Calculated formation energy and mean nearest-neighbour distance of crystals of space group P3m1 that contain chlorine

In the table, 8 crystals of space group P3m1 that contain chlorine are listed together with their formation energy and mean nearest-neighbour distance, obtained from PET-OMat-S calculations performed in UPET.

| crystal | formation energy (eV/atom) | mean nearest-neighbour distance (Å) |
|---|---|---|
| Cu2NCl | 0.2035 | 2.007 |
| Ni2NCl | 0.0365 | 1.923 |
| Co2NCl | -0.0154 | 1.937 |
| CuAuCl2 | -0.2734 | 2.299 |
| MgZnAsCl | -0.6129 | 2.464 |
| Mg2SbCl | -0.8555 | 2.633 |
| LiCuCl2 | -1.2531 | 2.353 |
| K2CuBr2Cl | -1.3007 | 2.956 |

The formation energies roughly run against the mean nearest-neighbour distances, with the lower formation energies found mostly among the crystals of larger mean nearest-neighbour distance. Compare Cu2NCl and Ni2NCl: the mean nearest-neighbour distance is larger for Cu2NCl (2.007 Å against 1.923 Å), whereas the formation energy of Cu2NCl is higher (0.2035 eV/atom against 0.0365 eV/atom). This does not follow the tendency. Averaged over the 3 crystals that contain nitrogen, the formation energy is 0.0749 eV/atom. For the remaining crystals the mean is -0.8591 eV/atom. The lowest formation energy was calculated for K2CuBr2Cl, -1.3007 eV/atom, whereas Cu2NCl reaches the highest formation energy in the set, 0.2035 eV/atom.